## The refractive index at 589 nm, onset of strong absorption and extinction coefficient at 193 nm of crystals that contain carbon

The table below lists the refractive index at 589 nm, onset of strong absorption and extinction coefficient at 193 nm of 7 crystals that contain carbon, all calculated with r2SCAN (shifted to the HSE06 gap) in VASP.

| crystal | structure | refractive index at 589 nm | onset of absorption above 10 per μm (eV) | extinction coefficient at 193 nm |
|---|---|---|---|---|
| Al3Ga5C6 | Pm | 3.05 | 3.584 | 2.153 |
| CuTeCN | P6_3mc | 2.31 | 3.829 | 1.185 |
| Al3GaC3 | Pm | 2.83 | 4.080 | 2.316 |
| CuSeCN | P6_3mc | 2.19 | 4.228 | 1.181 |
| CuCNO | P6_3mc | 1.93 | 4.884 | 0.951 |
| ZnCdC2N4 | P-3m1 | 2.09 | 5.205 | 1.410 |
| CdCN2 | R-3m | 2.03 | 5.230 | 1.158 |

There is a tendency, rather than a strict rule, for a higher onset of strong absorption to accompany a lower refractive index at 589 nm. One case running against this is Al3GaC3, whose onset of strong absorption (4.080 eV) exceeds that of CuTeCN (3.829 eV) while its refractive index at 589 nm (2.83) is higher than that of CuTeCN (2.31). The onset of strong absorption ranges from 3.584 eV for Al3Ga5C6 up to 5.230 eV for CdCN2.